Computed band gaps on the k-point mesh of crystals of space group Pm

For 15 crystals of space group Pm I ran PBE+U calculations in VASP 6.6.1. The table gives the resulting band gaps on the k-point mesh. Zero stands for any gap under 0.1 eV. I took the mean atomic mass from the formula, not from the calculations.

\begin{tabular}{lrr}
\hline
crystal & mean atomic mass (u) & gap on the k-point mesh (eV) \\
\hline
RbV2TlO6 & 48.77 & 2.4 \\
La3NdCr4O12 & 48.05 & 3.1 \\
NaLiV4O10 & 24.61 & 1.2 \\
Mn3SnAs4O16 & 34.97 & 0.2 \\
Lu3YFe4O12 & 51.46 & 2.9 \\
Ca5Mn4CO13 & 27.83 & 0.9 \\
V7FeAg4O16 & 39.28 & 0.7 \\
Ta3NbV4O20 & 41.41 & 2.1 \\
Li2V3NiO10 & 24.09 & 0.8 \\
Fe3NiP4O16 & 25.25 & 0.0 \\
Mn3CoP4O16 & 25.15 & 0.8 \\
CaTb3Mn4O12 & 46.43 & 0.0 \\
MnFe3P4O16 & 25.10 & 1.2 \\
Ba5Ni4CO13 & 49.63 & 0.0 \\
Mn3CrP4O16 & 24.86 & 0.3 \\
\hline
\end{tabular}

Compare RbV2TlO6 and Ba5Ni4CO13: mean atomic mass 48.77 u and 49.63 u, nearly equal. Band gap on the k-point mesh 2.4 eV and 0.0 eV, clearly apart. Sorting by mean atomic mass gives no clear order in the band gap on the k-point mesh. 3 crystals contain nickel. Their band gap on the k-point mesh averages 0.3 eV, against 1.3 eV for the remaining ones.